Table 1 gives calculated values of mean nearest-neighbour distance, ionisation energy and electron affinity for 8 films with (11-20) faces. The calculations used PBEsol and were run in GPAW.

| crystal | crystal structure | film | mean nearest-neighbour distance (Å) | ionisation energy (eV) | electron affinity (eV) |
|---|---|---|---|---|---|
| GaAlAs2(11-20) | R3m | 10.1 Å | 2.4476 | 5.164 | 4.470 |
| InAlN2(11-20) | P3m1 | 9.9 Å | 1.9245 | 5.361 | 4.329 |
| CdHgSeS(11-20) | R3m | 8.5 Å | 2.5162 | 5.636 | 4.624 |
| AlGa2Sb2As(11-20) | P3m1 | 8.5 Å | 2.5479 | 4.804 | 4.099 |
| Al2PN(11-20) | P3m1 | 6.9 Å | 1.9688 | 5.313 | 3.833 |
| ZnSiP2(11-20) | R3m | 7.6 Å | 2.2260 | 5.333 | 4.822 |
| ZrSiC2(11-20) | R3m | 8.2 Å | 1.9362 | 3.739 | 2.997 |
| InTlS2(11-20) | P6_3/mmc | 5.7 Å | 2.6022 | 4.798 | 3.780 |

The ionisation energy and the mean nearest-neighbour distance do not appear to be related in any clear way in these data.